The table below collects the calculated band gap and electron affinity of 9 films with (0001) faces, obtained with HSE06@PBE in GPAW 26.7.0. Before these calculations, the structures were relaxed with another method, LDA.

```
crystal        crystal structure                     film  band gap (eV)  electron affinity (eV)
Al2O3(0001)                 R-3c                    8.6 Å          6.380                     1.3
LiNbO3(0001)                   –   9 Å, Li at the surface          5.988                     1.9
MgSnO3(0001)                 R-3                   18.6 Å          4.740                     2.5
GaP(0001)                   R-3m                    6.3 Å          2.206                     2.7
Si3N4(0001)                    –    7 Å, N at the surface          3.300                     3.3
GaInO3(0001)                 R-3                    9.3 Å          3.590                     3.9
CdSnO3(0001)                   –  15 Å, Cd at the surface          3.113                     4.4
In2O3(0001)                 R-3c                    9.6 Å          2.989                     4.6
Ag3AuS2(0001)                R32                    8.2 Å          1.956                     4.7
```

Between Ag3AuS2(0001) and Al2O3(0001) lies the full spread in band gap, from 1.956 eV to 6.380 eV. As a rule, the electron affinity tends to be smaller where the band gap is larger. One exception is GaInO3(0001): its band gap is larger than that of GaP(0001) (3.590 eV against 2.206 eV), yet its electron affinity, 3.9 eV, is larger than that of GaP(0001), 2.7 eV. Among the 6 crystals that contain oxygen, the mean band gap is 4.467 eV, compared with 2.487 eV for the remaining ones.